Listed below are the distance to the site's neighbours, maximum gap near the Fermi level and substitution energy of 8 point defects in crystals that contain tin, as calculated using rev-vdW-DF2 and the CP2K code.

```
crystal,crystal structure,defect,mean distance to neighbours (Å),max. gap near the Fermi level (eV),substitution energy (eV)
Ge3SnTe3Se,Pm,"In-doped, cell of 32 atoms",3.1420,0.30,0.1
Sn3Se4S2,Cm,"I-doped, cell of 27 atoms",3.1169,0.38,-0.1
SnS2,P6_3mc,"Lu-doped, cell of 24 atoms",2.6624,0.40,-3.0
SnSe2,–,"Zr-doped, sheet, cell of 36 atoms",2.7432,0.49,-2.6
SnBiSbTe4,R3m,"Zr-doped, cell of 28 atoms",2.9693,0.58,-1.1
ZnSnP2,I-42d,"Y-doped, cell of 32 atoms",2.6786,0.73,-0.8
LiSn2SbO6,R3,"Nb-doped, cell of 30 atoms",2.0394,1.25,-3.2
HfSn3O8,C222,"Sb-doped, cell of 48 atoms",2.1212,1.63,1.8
```

Of all entries, Sb-doped HfSn3O8 shows the largest maximum gap near the Fermi level, 1.63 eV, and In-doped Ge3SnTe3Se the smallest, 0.30 eV. In general, a larger maximum gap near the Fermi level is accompanied by a smaller distance to the site's neighbours. An exception is Zr-doped SnBiSbTe4: its maximum gap near the Fermi level (0.58 eV) is larger than that of Lu-doped SnS2 (0.40 eV), yet its distance to the site's neighbours (2.9693 Å) is larger than that of Lu-doped SnS2 (2.6624 Å). For the 3 crystals that contain selenium, the mean maximum gap near the Fermi level amounts to 0.39 eV. The remaining crystals average 0.92 eV. All defects are neutral, and their energies refer to the exchange of atoms with the pure elements.